Films that contain phosphorus and their computed band gap and mean nearest-neighbour distance

The table below covers 7 films that contain phosphorus. For each one it gives the band gap and mean nearest-neighbour distance as I computed them with PBE in GPAW.

```
crystal         crystal structure    film  band gap (eV)  mean nearest-neighbour distance (Å)
Al2AsP(11-20)                 R3m   6.0 Å          0.360                               2.3854
AlP(10-10)               wurtzite  16.8 Å          1.819                               2.3556
Al2In2BP5(010)                 Cm   3.8 Å          1.846                               2.1888
Ti2PBr(11-20)               P-6m2   8.4 Å          0.000                               2.4790
AlIn2AsP2(100)               Imm2   8.3 Å          1.452                               2.4494
ZnSnAsP(010)                   Cc   4.1 Å          0.992                               2.4163
In2SbP(11-20)                R-3m   8.0 Å          0.000                               2.7489
```

In general, the mean nearest-neighbour distance goes down as the band gap goes up. Where the band gap is larger, the mean nearest-neighbour distance tends to be smaller. One case that doesn't fit is AlIn2AsP2(100) compared with Al2AsP(11-20). The band gap of AlIn2AsP2(100) is 1.452 eV and that of Al2AsP(11-20) is 0.360 eV, but the mean nearest-neighbour distance of AlIn2AsP2(100) (2.4494 Å) is larger than the 2.3854 Å of Al2AsP(11-20).